Crystals of space group C2/m: calculated band gap and effective electron mass

Using GPAW with PBE, I calculated the band gap and effective electron mass of 13 crystals of space group C2/m, as listed below. The mean atomic mass was derived from the formula rather than from the runs.

| crystal | mean atomic mass (u) | band gap (eV) | electron mass (mₑ) |
|---|---|---|---|
| TlBiSeS | 131.1 | 0.372 | 0.139 |
| Bi4PIO4 | 105.8 | 0.439 | 0.168 |
| SiGe4PbN8 | 45.6 | 0.432 | 0.170 |
| Bi4PBrO4 | 101.1 | 0.426 | 0.184 |
| Bi4PClO4 | 96.6 | 0.452 | 0.199 |
| NaAg4Br5 | 85.4 | 1.073 | 0.221 |
| Mg9ZnCd2O12 | 29.2 | 2.474 | 0.330 |
| Sr2NbInN4 | 54.9 | 0.478 | 0.356 |
| HfPt2SnS8 | 78.7 | 0.575 | 0.382 |
| ScGaO3 | 32.5 | 3.268 | 0.438 |
| Ca4SeCI2 | 63.1 | 0.910 | 0.526 |
| Sc2Al2InN5 | 32.9 | 1.216 | 0.542 |
| NaPS3 | 30.0 | 1.900 | 1.677 |

The smallest effective electron mass belonged to TlBiSeS (0.139 mₑ) and the largest effective electron mass to NaPS3 (1.677 mₑ). There was a general tendency for a larger band gap to go with a larger effective electron mass.

One exception was Mg9ZnCd2O12: its band gap was larger than that of Ca4SeCI2 (2.474 eV against 0.910 eV), yet its effective electron mass was smaller (0.330 mₑ against 0.526 mₑ). The comparison of Bi4PIO4 with Bi4PBrO4 was one more case that did not follow the trend. The band gap was larger for Bi4PIO4, at 0.439 eV compared with 0.426 eV for Bi4PBrO4, yet the effective electron mass of Bi4PIO4 was smaller, at 0.168 mₑ compared with 0.184 mₑ. Taking only the 3 crystals that contain sulfur, I got a mean effective electron mass of 0.733 mₑ. The others gave a mean of 0.313 mₑ. With only one element replaced by the next one down its group, the effective electron mass went down each time (Bi4PClO4 0.199 mₑ, Bi4PBrO4 0.184 mₑ, Bi4PIO4 0.168 mₑ).